## Calculated density of states near the Fermi level and mean nearest-neighbour distance for crystals that contain magnesium

For 14 crystals that contain magnesium, the density of states near the Fermi level and mean nearest-neighbour distance were calculated with r2SCAN, using the unnamed code, and are listed in the table.

| crystal | DOS within 0.2 eV of the Fermi level (states/eV per atom) | mean nearest-neighbour distance (Å) |
|---|---|---|
| MgSnP (P4/nmm) | 0.161 | 2.5421 |
| Mg2ZnSi2 (P2/c) | 0.186 | 2.5468 |
| MgTl2As2 (R-3m) | 0.211 | 2.8057 |
| BaMg2Ge2 (I4/mmm) | 0.240 | 2.8808 |
| SrMg2InGe (I4mm) | 0.243 | 2.8893 |
| MgZn3P2S (P4/mmm) | 0.323 | 2.4705 |
| Mg6AlSn (P-6m2) | 0.335 | 3.0820 |
| Mg2ZnCuS4 (P4mm) | 0.361 | 2.4834 |
| Mg2GaTl (F-43m) | 0.380 | 3.0838 |
| Mg2InTl (F-43m) | 0.382 | 3.1832 |
| Mg2AlTl (F-43m) | 0.409 | 3.0727 |
| MgSb2 (I4/mcm) | 0.435 | 2.9211 |
| Li7Mg (P-6m2) | 0.459 | 3.0581 |
| CaLaMg4 (F-43m) | 0.588 | 3.2727 |

As a rule, the density of states near the Fermi level is higher where the mean nearest-neighbour distance is larger, though the trend is not strict. One exception is BaMg2Ge2. Its mean nearest-neighbour distance of 2.8808 Å is larger than the 2.4834 Å of Mg2ZnCuS4, but its density of states near the Fermi level, 0.240 states/eV per atom, is lower than that of Mg2ZnCuS4, 0.361 states/eV per atom.